We calculate the density and mean nearest-neighbour distance of 19 crystals that contain oxygen. We use PET-OMat-S and run the calculations in UPET. The table below shows the results. The mean atomic mass is not a calculated result. It follows from the formula alone.

| crystal | structure | density (g/cm³) | mean nearest-neighbour distance (Å) | mean atomic mass (u) |
|---|---|---|---|---|
| GaBiO3 | C2/m | 7.9 | 2.05 | 65 |
| Na2HfMoO6 | R3 | 5.6 | 2.04 | 42 |
| CaZrO3 | Pnma | 4.2 | 2.12 | 36 |
| VO2 | fluorite | 5.0 | 2.08 | 28 |
| CrInO3 | R3c | 6.2 | 2.05 | 43 |
| BaSn2PbO6 | Amm2 | 7.8 | 2.19 | 68 |
| CaCo2SnO6 | R32 | 6.0 | 1.97 | 37 |
| VRuO3 | R3c | 6.3 | 2.03 | 40 |
| Li2VCo3O8 | R-3m | 4.6 | 1.91 | 26 |
| MgCdGeSnO6 | R3 | 6.2 | 2.00 | 42 |
| SiO2 | Fd-3m | 1.9 | 1.61 | 20 |
| ZnCd2SnO4 | P3m1 | 5.9 | 2.16 | 59 |
| MgCr2O4 | spinel | 4.2 | 2.01 | 27 |
| AlNiO3 | R-3 | 4.8 | 1.90 | 27 |
| SnPbO3 | Cmcm | 8.5 | 2.19 | 75 |
| CuBiSeO | P4/nmm | 8.6 | 2.43 | 92 |
| ZnO | P6_3mc | 5.4 | 2.00 | 41 |
| InCuO2 | P3m1 | 6.1 | 2.09 | 53 |
| LiAlW2O8 | P2 | 6.9 | 1.90 | 44 |

As a rule, a higher mean atomic mass comes with a larger mean nearest-neighbour distance. The rule is a tendency, not a law. An exception is LiAlW2O8 against VO2. Its mean atomic mass is higher (44 u against 28 u), yet its mean nearest-neighbour distance is smaller (1.90 Å against 2.08 Å). The mean nearest-neighbour distance ranges from 1.61 Å for SiO2 to 2.43 Å for CuBiSeO.